All values below come from PET-OMAD-S calculations in UPET 0.3.1 and give the heat capacity at 300 K and Poisson's ratio of 12 crystals of space group P-43m.

```
crystal      isobaric heat capacity at 300 K (J/(K·mol of atoms))  Poisson's ratio
Cu4IBr3                                                      24.5           0.3877
Zn3CdTe4                                                     24.3           0.3011
NbCu3Te4                                                     24.1           0.2766
Sc4NiPd3Sb4                                                  24.0           0.2957
Hf3TiNi4Sn4                                                  23.8           0.2600
Cd4SeS3                                                      23.5           0.3769
Zn3CdS4                                                      22.8           0.3234
Zn4TeO3                                                      22.2           0.3910
Al4As3P                                                      21.9           0.2762
Zn4SeO3                                                      21.6           0.3876
Zn4SO3                                                       21.1           0.3743
InB3P4                                                       18.2           0.2627
```

The table shows no consistent connection between heat capacity at 300 K and Poisson's ratio. Of the crystals listed, 3 contain oxygen. Their mean Poisson's ratio is 0.3843, that of the others 0.3067.